Computed density, effective hole mass, effective electron mass and mean nearest-neighbour distance for crystals that contain magnesium

Using VASP 6.6.1 and r2SCAN, we obtained the density, effective hole mass, effective electron mass and mean nearest-neighbour distance of 17 crystals that contain magnesium, listed in the table that follows.

```
crystal         structure  density (g/cm³)  hole mass (mₑ)  electron mass (mₑ)  mean nearest-neighbour distance (Å)
MgZrCdGeO6             R3              5.9             2.0               0.381                                1.968
MgHgTe2             I-42d              5.8             0.3               0.121                                2.808
MgZnHgTe3              Cm              5.7             0.2               0.111                                2.705
Mg2ZnCd5O8             Cm              5.7             0.7               0.188                                2.039
MgZn2HgTe4          P-4m2              5.7             0.2               0.105                                2.701
MgAg2GeSe4            I-4              5.1             0.4               0.134                                2.472
Mg2Zn3CdTe2Se4         Cm              4.8             0.4               0.149                                2.536
MgZn2HgS4              Pm              4.6             0.4               0.174                                2.372
MgCd2Se2S            P2_1              4.5             0.4               0.173                                2.520
MgCdS2             P4/mmm              4.4             0.4               0.228                                2.674
MgZnO2                 Cm              4.3             1.1               0.296                                1.966
MgSiO3                R3c              4.0             1.8               0.438                                1.804
MgZn3S4                Pm              3.6             0.5               0.216                                2.343
Mg6SiTe2C           Fm-3m              3.5             0.3               0.324                                2.454
Mg3Zn3P4            P-43m              3.4             0.3               0.501                                2.494
Ca8MgCdSe10          P3m1              3.4             0.4               0.460                                2.840
Mg2SiO4              Pnma              3.2             2.1               0.424                                1.754
```

Broadly, where the mean nearest-neighbour distance is larger, the effective hole mass is smaller. One exception is given by MgCdS2 and Mg6SiTe2C: the mean nearest-neighbour distance is larger for MgCdS2 (2.674 Å) than for Mg6SiTe2C (2.454 Å), while the effective hole mass is larger for MgCdS2 (0.4 mₑ) than for Mg6SiTe2C (0.3 mₑ). A second exception is Ca8MgCdSe10, which has a larger mean nearest-neighbour distance than Mg3Zn3P4 (2.840 Å against 2.494 Å), yet its effective hole mass is larger than that of Mg3Zn3P4 (0.4 mₑ against 0.3 mₑ). Although their mean nearest-neighbour distance is nearly identical, 1.968 Å for MgZrCdGeO6 and 1.966 Å for MgZnO2, the two differ clearly in effective hole mass, with 2.0 mₑ and 1.1 mₑ.